Below are the minimum direct gap and effective electron mass for 8 sheets that contain tin, calculated with PBE+D3(BJ) as implemented in CP2K.

```
crystal           form  minimum direct gap (eV)  electron mass (mₑ)
MgSn5O6   single layer                     2.87               1.051
SnS2          3 layers                     1.66               0.387
ZnSn7O8       2 layers                     1.39               0.606
GeSn3S8   single layer                     1.23               0.393
SnSe2     single layer                     1.13               0.320
GeSnS4        2 layers                     1.12               0.395
SnSeS         3 layers                     0.94               0.367
GeSn2Se6  single layer                     0.35               0.320
```

Looking at the minimum direct gap, the extremes are MgSn5O6 at 2.87 eV and GeSn2Se6 at 0.35 eV. On the whole, a larger minimum direct gap goes along with a larger effective electron mass in this set. This does not hold for SnS2 and GeSnS4: the minimum direct gap of SnS2 is larger (1.66 eV compared with 1.12 eV), but its effective electron mass is smaller, 0.387 mₑ against 0.395 mₑ. The 3 crystals that contain selenium have a mean minimum direct gap of 0.81 eV, against 1.65 eV for the rest.